The following table gives formation energies for 6 crystals of two elements, as calculated by VASP at the RPA@r2SCAN level. Before the property calculations, each structure was relaxed with HSE06+D3. Mean atomic masses are obtained from the formulas and are independent of the calculations.

| crystal | mean atomic mass (u) | formation energy (eV/atom) |
|---|---|---|
| CS2 (rutile) | 25.38 | 0.2050 |
| CO2 (Cmce) | 14.67 | −1.3672 |
| CO2 (Pbcn) | 14.67 | −1.3694 |
| CO2 (Pnma) | 14.67 | −1.3706 |
| CO2 (rutile) | 14.67 | −1.3783 |
| CO2 (P4_2/mnm) | 14.67 | −1.3783 |

A higher formation energy mostly goes with a higher mean atomic mass.